### Calculated electron affinity, ionisation energy and band gap of films that contain hydrogen

The electron affinity, ionisation energy and band gap given here for 9 films that contain hydrogen come from PBEsol calculations in VASP 6.6.1.

| crystal | crystal structure | film | electron affinity (eV) | ionisation energy (eV) | band gap (eV) |
|---|---|---|---|---|---|
| Sr2Ca2H7F(010) | – | 14 Å, F at the surface | 1.06 | 3.8 | 2.7 |
| YbH2(110) | Pnma | 5.9 Å | 1.79 | 4.4 | 2.6 |
| Si3SnH(100) | – | 13 Å, H-capped, H at the surface | 3.85 | 4.6 | 0.8 |
| Si3H(111) | – | 9 Å, H-capped, H at the surface | 3.79 | 4.8 | 1.0 |
| NaHS(100) | – | 11 Å, Na at the surface | 1.99 | 5.0 | 3.0 |
| Mg2OsH6(111) | Fm-3m | 11.5 Å | 1.96 | 5.2 | 3.2 |
| Sr2Ca2H7Cl(010) | – | 14 Å, Cl at the surface | 2.48 | 5.4 | 3.0 |
| Sr2Ca2H7Br(010) | – | 14 Å, Br at the surface | 2.82 | 5.8 | 3.0 |
| Li3Al3H2F10(110) | – | 9 Å, H at the surface | 1.99 | 7.5 | 5.5 |

Li3Al3H2F10(110) has the largest band gap in the table (5.5 eV), Si3SnH(100) the smallest band gap (0.8 eV). The ionisation energy mostly follows the band gap, being higher in crystals whose band gap is larger. Against this, Sr2Ca2H7F(010) has a larger band gap than Si3SnH(100) (2.7 eV against 0.8 eV) but a lower ionisation energy (3.8 eV against 4.6 eV). Likewise, the band gap of Mg2OsH6(111) is larger than that of Sr2Ca2H7Br(010) (3.2 eV against 3.0 eV), while its ionisation energy is lower (5.2 eV against 5.8 eV).